## Gap between filled and empty levels, outward shift of the neighbours and defect formation energy across point defects in crystals that contain aluminium

The gap between filled and empty levels, outward shift of the neighbours and defect formation energy of 9 point defects in crystals that contain aluminium were calculated with r2SCAN in the unnamed plane-wave code and are gathered in the table that follows.

| crystal | crystal structure | defect | gap between filled and empty levels (eV) | mean outward shift of neighbours (Å) | defect formation energy (eV) |
|---|---|---|---|---|---|
| Al2Ga3InSb6 | Cm | Sb-on-Ga antisite (site 2 of 2), cell of 36 atoms | 0.000 | 0.3 | 1.9 |
| AlIn5As6 | Cm | As vacancy (site 3 of 6), cell of 35 atoms | 0.000 | -0.1 | 3.5 |
| SrAlGeH | P3m1 | Al vacancy, cell of 35 atoms | 0.000 | 1.0 | 3.2 |
| AlGa6P4N3 | R3m | N-on-P antisite (site 2 of 4), cell of 56 atoms | 0.000 | -0.3 | 0.0 |
| AlGaCu2Se4 | I-4 | Cu-on-Al antisite, cell of 40 atoms | 0.000 | 0.0 | 2.2 |
| Al3GaO6 | R3 | Al vacancy (site 3 of 3), cell of 69 atoms | 0.097 | 0.2 | 13.1 |
| AlGaIn2N4 | P3m1 | Al-on-Ga antisite, cell of 32 atoms | 1.099 | 0.0 | -1.8 |
| ScAlO3 | R3c | O vacancy, cell of 39 atoms | 2.164 | 0.0 | 7.1 |
| Y3Sc2Al3O12 | Ia-3d | Sc-on-Al antisite, cell of 80 atoms | 5.093 | 0.2 | -0.4 |

Plotted against each other, the outward shift of the neighbours and the defect formation energy of these crystals scatter without a clear trend. At 1.0 Å, the outward shift of the neighbours of the Al vacancy in SrAlGeH is the largest listed, whereas that of the N-on-P antisite in AlGa6P4N3, at -0.3 Å, is the smallest. The defect energies are for neutral defects, where atoms are exchanged with the pure elements.